The following table brings together 12 films with (001) faces that contain selenium, with work function and maximum atomic spin moment for each, as calculated with PBEsol in the program GPAW.

```
crystal         crystal structure                    film  work function (eV)  max. spin moment of an atom (μB)
HfVSe4(001)                P2_1/c                  11.9 Å                5.11                             1.413
FeCo2Se4(001)                C2/m                   5.3 Å                5.07                             1.337
Co3Se4(001)                  C2/m                  15.8 Å                5.06                             0.530
NbVSe4(001)                P2_1/c                  11.5 Å                5.02                             0.954
Cr3Se4(001)                  C2/m                  11.2 Å                4.85                             3.161
MnSe2(001)                   Pa-3                   8.7 Å                4.77                             3.045
MnNi2Se3(001)                   –  8 Å, Ni at the surface                4.73                             3.482
Mn3Te2Se4(001)                  –  9 Å, Te at the surface                4.59                             3.424
MnSe(001)               rock salt                   5.2 Å                4.49                             4.071
MnZn2Se3(001)                   –  8 Å, Zn at the surface                4.49                             3.876
MnFe2Se3(001)                   –  8 Å, Fe at the surface                4.42                             3.662
ScMn2Se3(001)                   –  8 Å, Mn at the surface                4.12                             4.039
```

There is a general trend linking the two properties. Crystals whose work function is larger mostly have a maximum atomic spin moment that is smaller. The trend does not always hold. HfVSe4(001) has a larger work function than Co3Se4(001) (5.11 eV against 5.06 eV), yet its maximum atomic spin moment is larger: 1.413 μB compared with 0.530 μB.

Taken as a group, the 7 crystals that contain manganese reach an average work function of 4.52 eV, whereas the rest average 5.02 eV. At one end of the range stands HfVSe4(001), whose work function of 5.11 eV is the largest here. At the other end is ScMn2Se3(001), with 4.12 eV.